## Crystals that contain lutetium and their band gap and effective hole mass

The table below lists the band gap and effective hole mass of 10 crystals that contain lutetium, as calculated with r2SCAN+rVV10 in VASP. Before the calculations, the structures were relaxed with r2SCAN. Unlike the other columns, the mean atomic mass is determined by the formula alone and was not calculated.

```
crystal,structure,mean atomic mass (u),band gap (eV),hole mass (mₑ)
Cs2LiLuCl6,R-3m,66.04,5.851,1.9
Rb2LiLuCl6,R-3m,56.55,5.819,1.7
K2LiLuCl6,R-3m,47.28,5.670,1.6
LuYSi2O7,C2/m,39.28,5.239,2.6
CsLuBr2Cl2,R3m,89.76,4.738,1.9
La2LuAlO6,C2/m,57.58,4.224,1.4
LuAlO3,P6_3/mmc,49.99,4.122,1.2
Lu3Y3Ta2O14,C2,62.61,3.903,1.8
La2LuAl3O9,P-3m1,45.18,3.832,0.8
LaLuAl2O6,P4/mmm,46.38,3.709,0.9
```

A larger effective hole mass is usually accompanied by a larger band gap in this table. Not every crystal fits. CsLuBr2Cl2 has a larger effective hole mass than Rb2LiLuCl6 (1.9 mₑ against 1.7 mₑ), but a smaller band gap (4.738 eV against 5.819 eV). The extremes of the effective hole mass in this set are LuYSi2O7, at 2.6 mₑ, and La2LuAl3O9, at 0.8 mₑ, the former being the largest and the latter the smallest. A steady rise in the effective hole mass is seen down the group in the series K2LiLuCl6 1.6 mₑ, Rb2LiLuCl6 1.7 mₑ, Cs2LiLuCl6 1.9 mₑ. The 4 crystals that contain aluminium have a mean effective hole mass of 1.1 mₑ, compared with 1.9 mₑ for the others.